In the following table, 6 crystals that contain phosphorus are compared by their effective electron mass and band gap. These values come from calculations with PBEsol+D3 in GPAW. A separate method, PBEsol, was used to relax the crystal structures before these calculations were made. The mean atomic mass in the table is not a result of the calculations. It follows directly from the formula of each crystal.

```
crystal            mean atomic mass (u)  electron mass (mₑ)  band gap (eV)
AlGa5As3P3 (Cm)                      58               0.110           1.09
Al4As3P (Amm2)                       45               0.291           1.21
Al2InAsP2 (P3m1)                     51               0.339           1.26
Al4Bi2SbP (I-42m)                    85               0.261           0.54
HgP2 (P4_32_12)                      88               0.194           1.17
Al3GaBi2SbP (Cm)                     90               0.032           0.32
```

Al2InAsP2 has the largest effective electron mass in the table (0.339 mₑ), while the smallest effective electron mass belongs to Al3GaBi2SbP (0.032 mₑ). Crystals with a larger band gap mostly have a larger effective electron mass as well, although this is a tendency and not a strict rule. AlGa5As3P3 and Al4Bi2SbP go against this tendency. AlGa5As3P3 has the larger band gap of the two (1.09 eV against 0.54 eV), but its effective electron mass (0.110 mₑ) is smaller than that of Al4Bi2SbP (0.261 mₑ).